The table below lists the formation energy, mean nearest-neighbour distance and density of 7 crystals that contain selenium, all calculated with optB88-vdW in CP2K.

```
crystal     structure  formation energy (eV/atom)  mean nearest-neighbour distance (Å)  density (g/cm³)
Sc2GaInSe6      P-3m1                     -0.9682                                2.667             4.65
Mo4TeSe7           Cm                     -0.5105                                2.589             6.41
Mo2TeSe3         P3m1                     -0.5085                                2.599             6.77
NbW3Se3S5        P3m1                     -0.8921                                2.489             7.25
Pb5Te2SeS2       I4mm                     -0.5530                                2.955             7.34
HgSe         wurtzite                     -0.1359                                2.725             7.43
WMo3Te7Se          Pm                     -0.2051                                2.762             7.45
```

No crystal in the table exceeds HgSe in formation energy (-0.1359 eV/atom), and none falls below Sc2GaInSe6 (-0.9682 eV/atom). In most cases, the crystal with the higher density also has the higher formation energy. Compare NbW3Se3S5 with Mo4TeSe7. Although NbW3Se3S5 has the higher density of the two (7.25 g/cm³ against 6.41 g/cm³), its formation energy of -0.8921 eV/atom is lower than the -0.5105 eV/atom of Mo4TeSe7. Although NbW3Se3S5 and Pb5Te2SeS2 agree closely in density (7.25 g/cm³ and 7.34 g/cm³), the formation energy of NbW3Se3S5 is -0.8921 eV/atom and that of Pb5Te2SeS2 is -0.5530 eV/atom.